**Band gaps of crystals that contain potassium**

The table below lists the band gaps of 12 crystals that contain potassium, calculated with HSE06 in VASP 6.6.1. Structural relaxation was done separately with r2SCAN, and the relaxed structures were used as input. Unlike the other columns, the mean atomic mass is taken from the formula rather than from the calculations.

```
crystal           structure  band gap (eV)  mean atomic mass (u)
KPtF3      cubic perovskite            0.0                    58
KAlRu2O6               Imm2            0.0                    36
KSnAs                P6_3mc            0.9                    78
KZnP               P6_3/mmc            1.7                    45
K2Mg2SbP               P4mm            1.8                    47
KGaTe2                I-42d            2.1                    91
KS                    P-62m            2.6                    36
KBaTiNbO6             F-43m            2.9                    41
K2O            antifluorite            3.2                    31
KScTi2O6               Pmm2            4.6                    28
KGaSiO4                P6_3            5.8                    29
KAlC2O6                 R-3            6.7                    19
```

Where a crystal has a larger band gap than another, its mean atomic mass is in most cases lower. A counterexample is given by KGaTe2 and KAlRu2O6. Although KGaTe2 has the larger band gap (2.1 eV against 0.0 eV), a higher mean atomic mass is obtained for it (91 u against 36 u).